We report the Grüneisen parameter and Young's modulus of 15 crystals that contain nitrogen, calculated at the PET-OMAD-S level with UPET.

```
crystal	structure	Grüneisen parameter at 300 K	Young's modulus (GPa)
NaNO3	R-3c	1.85	38.85
NaPN2	I-42d	0.89	215.51
ZrTiN2	P4/mmm	2.10	366.74
Ca3BiN	Pm-3m	1.59	119.19
Al2GaAsN2	I-4m2	0.93	141.97
Sr2NCl	R-3m	1.56	76.70
In2PN	P3m1	0.70	93.62
GaB3N4	P-43m	0.93	548.09
YScGaN3	P3m1	2.16	192.58
Sc3HfN4	Pm-3m	1.66	412.93
InB2N3	P3m1	1.36	292.26
SrCa2BiN	P4/mmm	1.57	104.87
HfTi2CN2	I4/mmm	1.77	412.25
In3BN4	P-43m	0.99	220.02
Zr2CN	P4/mmm	1.64	375.09
```

No clear relation between Grüneisen parameter and Young's modulus is apparent in this table. On average, Young's modulus is 353.46 GPa for the 3 crystals that contain boron and 212.53 GPa for the rest.